For 18 point defects in crystals that contain gold we calculated the change in volume per atom and distance to the site's neighbours with r2SCAN, using VASP. The results are collected in the table below.

```
crystal     crystal structure                      defect  change in volume (%)  mean distance to neighbours (Å)
Zn3Ni3Au2               P-4m2                      25% Li                −2.285                            2.633
BaAu5                  P6/mmm  Ca-doped, cell of 36 atoms                −1.286                            3.532
CuAu5Sn6                P-3m1                      20% Zn                −0.800                            2.774
Ca2AuN                   Cmcm   O-doped, cell of 32 atoms                −0.783                            2.454
Au                        fcc  Rh-doped, cell of 27 atoms                −0.734                            2.884
In2Ag9Au               P4/mmm  Cd-doped, cell of 24 atoms                −0.430                            2.948
InAuSn2                  P4mm                      25% Ag                −0.315                            3.027
Li2AuGe                 F-43m  Ga-doped, cell of 32 atoms                −0.080                            2.694
CaCdAu2               Heusler  Ag-doped, cell of 32 atoms                 0.099                            3.046
InAuTe2                   R3m  Sb-doped, cell of 28 atoms                 0.285                            2.639
InAu3                    Pmmn                    12.5% Sn                 0.322                            2.989
ScAuSn           half-Heusler  Cd-doped, cell of 48 atoms                 0.558                            2.869
Au2PbP2                  Cmcm  Mg-doped, cell of 30 atoms                 0.603                            2.527
LiAu3              Cu3Au type                    12.5% Pd                 0.755                            2.874
In2Au2BiSb              P-4m2                      25% Sn                 0.780                            2.854
CaAuAs               P6_3/mmc                    12.5% La                 1.011                            3.258
SrAu5                  P6/mmm                    16.7% Cs                 1.485                            3.612
BeAu                    P2_13                      25% In                 5.417                            2.644
```

Of the crystals listed, SrAu5 with 16.7% Cs has the largest distance to the site's neighbours (3.612 Å) and O-doped Ca2AuN has the smallest distance to the site's neighbours (2.454 Å). Comparing the change in volume per atom column with the distance to the site's neighbours column, we find no clear pattern between the two.